For 14 crystals of space group Cm, I ran PBEsol calculations in GPAW 26.7.0 and collected the mean nearest-neighbour distance and density in the table below. The mean atomic mass follows from the formula alone and was not computed.

```
crystal	mean nearest-neighbour distance (Å)	mean atomic mass (u)	density (g/cm³)
Si5Ge2	2.37	40.81	3.248
Si6Ge3C	2.20	39.84	3.535
Si6GeSn3C2	2.17	51.77	4.658
Mg2ZnCdTe4	2.71	92.10	4.784
Ca2Sn2Te3Se3	2.81	93.73	5.279
Al2In2AsN3	2.03	50.07	5.442
GaIn4Sb3As2	2.62	104.41	5.678
HfSnSe2S2	2.58	86.54	5.909
Al4W	2.61	58.35	6.099
Cd3HgSe4	2.63	106.71	6.265
AlGa2In3Te6	2.92	106.37	6.600
Cd2Pb3Te4Se	2.97	143.58	8.054
CoNi4Pt3Si8	2.31	68.98	8.811
Ta4Nb2N3	2.14	105.74	13.373
```

Cd2Pb3Te4Se has the largest mean nearest-neighbour distance in the table at 2.97 Å, and Al2In2AsN3 the smallest mean nearest-neighbour distance at 2.03 Å. There is a tendency for the mean nearest-neighbour distance to be larger where the mean atomic mass is higher.

The trend breaks for Ta4Nb2N3 and Al4W. Although Ta4Nb2N3 has the higher mean atomic mass of the two (105.74 u and 58.35 u), its mean nearest-neighbour distance is smaller, at 2.14 Å against 2.61 Å. AlGa2In3Te6 and Ta4Nb2N3 have nearly the same mean atomic mass (106.37 u and 105.74 u), but clearly different mean nearest-neighbour distances: 2.92 Å and 2.14 Å.